What follows is a table of 10 crystals that contain tantalum. For each, the density of states near the Fermi level and Fermi velocity come from calculations with vdW-DF-cx, carried out in SIESTA.

| crystal | DOS within 0.2 eV of the Fermi level (states/eV per atom) | mean Fermi velocity (×10⁵ m/s) |
|---|---|---|
| Ta3Zn (Pmm2) | 0.9 | 3.0 |
| TaSiC2 (R3m) | 0.4 | 3.7 |
| TaRuWMo (F-43m) | 0.8 | 4.0 |
| TaNbN2 (P-6m2) | 0.2 | 4.4 |
| TiTaSi2 (Cmmm) | 0.5 | 4.5 |
| TiTaW2 (P4/mmm) | 1.2 | 4.9 |
| TaRh3 (Cu3Au type) | 0.5 | 5.3 |
| TaNbW2 (Pmmm) | 0.7 | 6.8 |
| TaNbW2 (P4/mmm) | 0.6 | 7.1 |
| TaN (rock salt) | 0.4 | 9.8 |

There is no evident pattern connecting the density of states near the Fermi level with the Fermi velocity among these crystals. The highest density of states near the Fermi level belongs to TiTaW2 (1.2 states/eV per atom), while TaNbN2 has the lowest (0.2 states/eV per atom).